Listed below are 10 carbon-doped crystals with their maximum atomic spin moment, maximum gap near the Fermi level and change in volume per atom, all calculated with PBE using VASP.

| crystal | crystal structure | defect | max. spin moment of an atom (μB) | max. gap near the Fermi level (eV) | change in volume (%) |
|---|---|---|---|---|---|
| GeSn2N4 | Pm | C-doped, cell of 28 atoms | 0.4 | 0.286 | 2.123 |
| Ta3Al3N8 | R-3m | C-doped, cell of 28 atoms | 0.3 | 0.319 | 0.919 |
| YScGaN3 | P3m1 | C-doped, cell of 24 atoms | 0.2 | 0.319 | 0.987 |
| Ga5InN6 | Cm | C-doped, cell of 36 atoms | 0.3 | 0.464 | 0.534 |
| Ge3N4 | I-43d | C-doped, cell of 28 atoms | 0.4 | 0.832 | 1.046 |
| Ge2SiN4 | I-42d | C-doped, cell of 28 atoms | 0.4 | 0.971 | 1.097 |
| HfSi2N4 | Cc | C-doped, cell of 28 atoms | 0.3 | 1.001 | 1.236 |
| YScAl4N6 | Cm | C-doped, cell of 36 atoms | 0.3 | 1.672 | 0.871 |
| ZnAl6SnN8 | Pm | C-doped, cell of 32 atoms | 0.1 | 2.240 | 0.881 |
| Si5GeN8 | Cc | C-doped, cell of 28 atoms | 0.4 | 2.852 | 1.210 |

The table shows no clear relation between the maximum gap near the Fermi level and the change in volume per atom.